Volume per atom, formation energy and Young's modulus of crystals that contain sulfur

The table below lists the volume per atom, formation energy and Young's modulus of 10 crystals that contain sulfur, calculated with PET-MAD-S 1.6+D3(BJ) in UPET 0.3.1. Unlike the other columns, the mean atomic mass followed directly from the formula.

| crystal | structure | mean atomic mass (u) | volume per atom (Å³) | formation energy (eV/atom) | Young's modulus (GPa) |
|---|---|---|---|---|---|
| Hg4Se3S | Cc | 133.92 | 26.71 | -0.2473 | 26.8 |
| Bi3SbS6 | R3m | 94.11 | 25.44 | -0.4576 | 54.4 |
| WMoSe3S | Pmn2_1 | 91.46 | 20.08 | -0.7674 | 78.9 |
| In3Se2S | Cm | 89.08 | 28.31 | -0.6986 | 40.8 |
| Zn2Hg2SeS3 | R3m | 88.39 | 23.15 | -0.5870 | 52.8 |
| ZnCd3TeS3 | R3m | 78.30 | 25.56 | -0.7758 | 49.4 |
| ZrHf3Si4S4 | I4mm | 72.27 | 16.43 | -1.3895 | 225.0 |
| Mo3Se2S4 | P1 | 63.78 | 18.85 | -0.9684 | 81.9 |
| WMo3S8 | Pmm2 | 60.68 | 17.87 | -1.0569 | 110.0 |
| Zn3BeS4 | P3m1 | 41.67 | 18.03 | -1.0814 | 100.2 |

Hg4Se3S came out with the highest formation energy, -0.2473 eV/atom, while ZrHf3Si4S4 had the lowest formation energy, -1.3895 eV/atom. As a tendency, a higher mean atomic mass went with a higher formation energy in this table. WMoSe3S and Zn2Hg2SeS3 went against the tendency. The mean atomic mass was higher for WMoSe3S (91.46 u) than for Zn2Hg2SeS3 (88.39 u), while the formation energy of WMoSe3S (-0.7674 eV/atom) was lower than that of Zn2Hg2SeS3 (-0.5870 eV/atom). Taking only the 5 crystals that contain selenium gave a mean formation energy of -0.6537 eV/atom. The other crystals averaged -0.9522 eV/atom.